The surface energy, mean nearest-neighbour distance, electron affinity and minimum direct gap of 10 films with (11-20) faces were determined by r2SCAN+D3(BJ) calculations in the unnamed code and are presented below.

```
crystal,crystal structure,film,surface energy (J/m²),mean nearest-neighbour distance (Å),electron affinity (eV),minimum direct gap (eV)
KClO3(11-20),R3m,11.4 Å,0.266,1.7503,1.00,5.734
GaHgSbTe(11-20),R3m,4.4 Å,0.352,2.6372,3.82,1.735
Li5NCl2(11-20),R-3m,7.2 Å,0.694,2.0839,1.52,2.020
KYS2(11-20),R-3m,4.1 Å,0.709,2.7330,2.00,3.559
GaInAsP(11-20),R3m,8.3 Å,0.827,2.4054,3.86,1.680
CaRu2O6(11-20),P-31m,10.4 Å,1.050,1.9096,5.10,0.302
Al2InAsN2(11-20),P3m1,5.2 Å,1.057,1.9779,4.54,0.711
ScInCu2O4(11-20),P-3m1,6.5 Å,1.264,1.8723,3.66,0.857
ScGaCu2O4(11-20),P-3m1,4.6 Å,1.404,1.8480,3.24,1.157
MgMoN2(11-20),P6_3/mmc,7.2 Å,3.804,2.0018,3.43,0.231
```

The largest electron affinity in the table, 5.10 eV, belongs to CaRu2O6(11-20), and the smallest, 1.00 eV, to KClO3(11-20). A larger electron affinity is, for the most part, accompanied by a smaller minimum direct gap.

One departure from the trend concerns GaInAsP(11-20) and MgMoN2(11-20): the electron affinity of GaInAsP(11-20) is larger (3.86 eV versus 3.43 eV), yet its minimum direct gap (1.680 eV) is larger than that of MgMoN2(11-20) (0.231 eV). Another deviation is found for GaHgSbTe(11-20) relative to ScGaCu2O4(11-20). Despite a larger electron affinity (3.82 eV versus 3.24 eV), GaHgSbTe(11-20) has a minimum direct gap of 1.735 eV, which is larger than the 1.157 eV obtained for ScGaCu2O4(11-20). For the 3 entries that contain indium, the mean electron affinity amounts to 4.02 eV, as against 2.87 eV for the rest.